**Table of minimum direct gaps for crystals of space group R32 that contain oxygen**

Here 10 crystals of space group R32 that contain oxygen are listed with minimum direct gaps. These values were calculated in Quantum ESPRESSO 7.5 with RPBE. The structures used here come from an earlier relaxation with PBE. Unlike the other columns, the mean atomic mass follows directly from the formula.

| crystal | mean atomic mass (u) | minimum direct gap (eV) |
|---|---|---|
| ScAlO3 | 24.0 | 4.515 |
| YGa3B4O12 | 26.7 | 4.899 |
| Ga3InB4O12 | 28.0 | 2.735 |
| AlGaO3 | 28.9 | 4.029 |
| AlInO3 | 38.0 | 2.719 |
| LuYAl2O6 | 41.4 | 5.407 |
| ScInO3 | 41.6 | 3.140 |
| GaInO3 | 46.5 | 1.729 |
| LuAl2BiO6 | 53.4 | 2.702 |
| AlBiO3 | 56.8 | 1.356 |

The mean atomic mass and the minimum direct gap tend to move in opposite directions in this table. Compare LuYAl2O6 with Ga3InB4O12. The mean atomic mass of LuYAl2O6 is higher: 41.4 u against 28.0 u. The minimum direct gap of LuYAl2O6 is larger: 5.407 eV against 2.735 eV. Crystals that contain indium number 4. Their minimum direct gap averages 2.581 eV. The rest average 3.818 eV. The minimum direct gap is largest for LuYAl2O6 (5.407 eV). It is smallest for AlBiO3 (1.356 eV).

A calculated crystal need not be one that can be made. Several of these exist only on paper.